Point defects in crystals that contain nitrogen, maximum shift of a host atom and defect formation energy

I ran SevenNet-l3i5+D3(BJ) calculations in SevenNet 0.13.0 on 15 point defects in crystals that contain nitrogen to get their maximum shift of a host atom and defect formation energy. The table gives the results.

\begin{tabular}{lrrrr}
\hline
crystal & crystal structure & defect & max. shift of a host atom (Å) & defect formation energy (eV) \\
\hline
Y3Sc4InN8 & Pmmm & Y vacancy (site 2 of 3), cell of 31 atoms & 0.112 & 8.373 \\
ScAl2N3 & Cm & F interstitial, cell of 37 atoms & 0.141 & -1.372 \\
AlN & wurtzite & Li interstitial, cell of 49 atoms & 0.154 & 1.351 \\
Sc2Al3InN6 & Cm & In-on-Al antisite (site 2 of 3), cell of 36 atoms & 0.154 & 3.538 \\
ZrTiN2O & Cc & N vacancy (site 2 of 2), cell of 29 atoms & 0.212 & 3.200 \\
In4PN3 & P-43m & P vacancy, cell of 31 atoms & 0.295 & 1.350 \\
Zr2N2O & P2\_1/m & Zr vacancy (4-fold site), cell of 39 atoms & 0.297 & 10.493 \\
AlGaIn3N5 & R3m & N vacancy (site 3 of 5), cell of 29 atoms & 0.310 & 4.447 \\
Mg2GeSnN4 & Pc & Sn vacancy, cell of 31 atoms & 0.439 & 8.862 \\
Al2GaN3 & Cm & O interstitial, cell of 37 atoms & 0.581 & 1.495 \\
GaN & wurtzite & N interstitial, cell of 37 atoms & 0.648 & 3.439 \\
AlIn5N6 & P3m1 & N interstitial, cell of 37 atoms & 0.719 & 1.233 \\
GaAlN2 & P4/mmm & N vacancy (next to 4 Al and 2 Ga), +0.8\% biaxial strain in the (001) plane, cell of 31 atoms & 0.763 & 4.043 \\
SiGe5N8 & Pm & N vacancy (site 6 of 8), cell of 27 atoms & 0.837 & 2.769 \\
Hf3Si3N8 & R3 & Si vacancy, cell of 27 atoms & 1.069 & 6.972 \\
\hline
\end{tabular}

In this set the defect formation energy is lowest for the F interstitial in ScAl2N3 (−1.372 eV) and highest for the Zr vacancy in Zr2N2O (10.493 eV). As far as I can tell, the maximum shift of a host atom and the defect formation energy vary independently in this table. Averaged over the 7 crystals that contain aluminium, the defect formation energy is 2.105 eV. For the rest it is 5.682 eV. I note that the P vacancy in In4PN3 and the Zr vacancy in Zr2N2O share nearly the same maximum shift of a host atom (0.295 Å, 0.297 Å) but differ clearly in defect formation energy (1.350 eV, 10.493 eV).

For the defect energies I assume neutral defects and atoms exchanged with the pure elements.